## Data set of point defects in crystals that contain oxygen: density of states near the Fermi level and maximum atomic spin moment

Each row of the table is one of 11 point defects in crystals that contain oxygen, and the columns give its density of states near the Fermi level and maximum atomic spin moment. The numbers were calculated in the unnamed plane-wave code with r2SCAN. All crystal structures were first relaxed with PBE, and the calculations were then done on those structures.

| crystal | crystal structure | defect | DOS within 0.4 eV of the Fermi level (states/eV per atom) | max. spin moment of an atom (μB) |
|---|---|---|---|---|
| IrMo3O8 | R-3 | Mo vacancy, cell of 23 atoms | 0.29 | 0.92 |
| ZnCuO2 | P-4m2 | Mn-doped, cell of 32 atoms | 0.28 | 1.56 |
| VMnB2O6 | R-3 | In-doped, cell of 40 atoms | 0.25 | 3.87 |
| Be3CuO4 | Amm2 | N-doped, cell of 32 atoms | 0.25 | 0.70 |
| Sr2MgReO6 | Fm-3m | S-doped, cell of 40 atoms | 0.24 | 0.54 |
| Cr3MoO8 | Pm | 12.5% N | 0.23 | 2.14 |
| V3Al3C4O4 | Pm | O vacancy (next to 3 V), cell of 27 atoms | 0.23 | 1.21 |
| TiAlO3 | R-3 | Pb-doped, cell of 40 atoms | 0.19 | 0.63 |
| Ba2TiRuO6 | P4/mmm | Nb-doped, cell of 40 atoms | 0.16 | 1.03 |
| MnIn2FeO6 | P-6m2 | Hg-doped, cell of 30 atoms | 0.14 | 3.72 |
| Al3In2CuO8 | Cm | Hg-doped, cell of 28 atoms | 0.10 | 0.40 |

Of the crystals listed, the Mo vacancy in IrMo3O8 has the highest density of states near the Fermi level (0.29 states/eV per atom) and Hg-doped Al3In2CuO8 the lowest (0.10 states/eV per atom). We see no clear connection between the maximum atomic spin moment and the density of states near the Fermi level of these crystals. Of the crystals in the table, 3 contain aluminium. Their density of states near the Fermi level averages 0.17 states/eV per atom, while the other crystals average 0.23 states/eV per atom.